Listed below are 11 crystals that contain tellurium together with their minimum direct gaps. These values were obtained from calculations with WC performed in SIESTA 5.4.2. The calculations used structures that had previously been relaxed with r2SCAN. Values of the mean atomic mass were taken from the chemical formula and did not come from the calculations.

| crystal | minimum direct gap (eV) | mean atomic mass (u) |
|---|---|---|
| Sn2Te5 (C2/m) | 0.53 | 125.1 |
| Sc2Ge2Te4Se (Cm) | 1.06 | 91.6 |
| Zn6Te3Se2S (P3m1) | 0.56 | 80.4 |
| Zn4TeSe3 (P3m1) | 0.58 | 78.3 |
| Mg3ZnTe4 (Cmmm) | 0.47 | 81.1 |
| Ge2TeSe (Cm) | 0.72 | 88.0 |
| GeSn4Te4Se (R3m) | 0.42 | 113.7 |
| Ge2TeS (Cm) | 0.60 | 76.2 |
| Mg4TeSe3 (P3m1) | 1.68 | 57.7 |
| Mg5Te3Se2 (Cm) | 2.20 | 66.2 |
| SnPb2Te2Se (P-3m1) | 0.40 | 144.5 |

The minimum direct gap and the mean atomic mass tended to move in opposite directions: where the minimum direct gap was larger, the mean atomic mass was usually lower. An exception to this tendency was Sc2Ge2Te4Se: its minimum direct gap was larger than that of Zn6Te3Se2S (1.06 eV against 0.56 eV), yet its mean atomic mass was higher (91.6 u against 80.4 u). Another exception involved Ge2TeSe and Zn4TeSe3. Although Ge2TeSe had the larger minimum direct gap, at 0.72 eV against 0.58 eV for Zn4TeSe3, its mean atomic mass of 88.0 u was higher than the 78.3 u found for Zn4TeSe3. The largest minimum direct gap in the table was found for Mg5Te3Se2 (2.20 eV), the smallest for SnPb2Te2Se (0.40 eV). These results did not settle which of the crystals could actually be made. Some of them were purely hypothetical.